For 6 crystals of space group P4/mmm, the volume per atom and Poisson's ratio were calculated with GFN1-xTB. The calculations were done in tblite 0.8.0. The table shows the results.

```
crystal     volume per atom (Å³)  Poisson's ratio
HfTiV2C2N2                   9.4            0.282
Ti2CN                        9.5            0.285
TiVCN                        8.8            0.297
ZnPb3Te3Se                  27.9            0.298
Al2AsP                      16.7            0.307
Ag2BrCl                     23.5            0.426
```

Crystals with a higher Poisson's ratio tend to have a larger volume per atom as well. This is a general trend and not a strict rule. One exception can be seen when TiVCN is compared with HfTiV2C2N2. TiVCN has the higher Poisson's ratio, 0.297 against 0.282. But its volume per atom is smaller, 8.8 Å³ against 9.4 Å³. TiVCN has a Poisson's ratio of 0.297, and ZnPb3Te3Se has 0.298. These are nearly the same. Their values of volume per atom, 8.8 Å³ and 27.9 Å³, are clearly different.